# Crystals of two elements: Drude plasma energy and product of resistivity and mean free path

This table gives Drude plasma energy and product of resistivity and mean free path for 20 crystals of two elements. None of these values are measured. They come from r2SCAN calculations carried out in the unnamed plane-wave code. Before these calculations, the structures were relaxed with a different method, PBEsol. The mean atomic mass is included for reference. It is fixed by the formula, not computed.

```
crystal   structure  Drude plasma energy (eV)  mean atomic mass (u)  resistivity × mean free path (×10⁻¹⁶ Ω m²)
TaW3     Cu3Au type                       6.8                 183.1                                         5.6
YPt5         P6/mmm                       5.4                 177.4                                         9.8
ZnAu      CsCl type                       9.7                 131.2                                         8.2
ZnPt      CsCl type                       7.1                 130.2                                         8.5
InSb      CsCl type                       9.9                 118.3                                         6.9
HfBr2      fluorite                       3.0                 112.8                                        11.6
AlPt      CsCl type                       8.2                 111.0                                         8.1
InPd      CsCl type                       8.1                 110.6                                         8.9
InRh      CsCl type                       5.1                 108.9                                        13.1
InGe      CsCl type                      10.9                  93.7                                         6.1
TaCo3    Cu3Au type                       4.5                  89.4                                        10.8
ZnCd          Fd-3m                      10.9                  88.9                                         6.6
ZnCu      CsCl type                       9.9                  64.5                                         7.1
TiAs      NiAs type                       3.6                  61.4                                        13.1
TiGa      CsCl type                       4.9                  58.8                                         8.0
RuC2           Pmmn                       4.7                  41.7                                        10.6
RuB2           Pmmn                       3.7                  40.9                                        19.3
RbO2         I4/mmm                       2.1                  39.2                                        13.5
LiZn          Fd-3m                       8.2                  36.2                                         8.4
TiH2       fluorite                       3.0                  16.6                                        10.7
```

The Drude plasma energy and the product of resistivity and mean free path tend to move in opposite directions here: a higher Drude plasma energy usually comes with a smaller product of resistivity and mean free path. Compare ZnAu with TaW3. Although ZnAu has the higher Drude plasma energy (9.7 eV versus 6.8 eV), its product of resistivity and mean free path of 8.2 ×10⁻¹⁶ Ω m² is larger than the 5.6 ×10⁻¹⁶ Ω m² of TaW3. InPd is a further exception. Its Drude plasma energy is higher than that of TiGa (8.1 eV against 4.9 eV), yet its product of resistivity and mean free path is larger than that of TiGa (8.9 ×10⁻¹⁶ Ω m² against 8.0 ×10⁻¹⁶ Ω m²). The product of resistivity and mean free path ranges from 5.6 ×10⁻¹⁶ Ω m² for TaW3 to 19.3 ×10⁻¹⁶ Ω m² for RuB2.